Volume per atom and density of crystals of two elements

The table lists volume per atom and density for 13 crystals of two elements. All values were calculated with PBE in VASP. Compared with measurement, PBE usually overestimates volumes slightly. Densities are underestimated slightly as a result.

```
crystal	volume per atom (Å³)	density (g/cm³)
Mg3Mn (Cu3Au type)	17.79	3.0
CsB (CsCl type)	32.96	3.6
SnTe5 (F-43m)	30.59	6.8
InTe (rock salt)	31.17	6.5
BiTe4 (I4/mmm)	35.30	6.8
W6C (Im-3m)	18.50	14.3
GeCl2 (P6mm)	37.45	2.1
In2S (P4/mmm)	25.63	5.7
TiTa2 (cubic Laves)	19.11	11.9
SiO2 (C222_1)	14.74	2.3
GaTl (WC type)	25.97	8.8
Ni2Cl (P6/mmm)	14.30	5.9
PbO2 (rutile)	14.83	8.9
```

- The volume per atom and the density show no clear relation in this table.
- Density in g/cm³ = 1.6605 × (mean atomic mass in u) / (volume per atom in Å³).
- Compare SiO2 and PbO2. The volume per atom is 14.74 Å³ and 14.83 Å³, nearly equal. The density is 2.3 g/cm³ and 8.9 g/cm³, clearly different.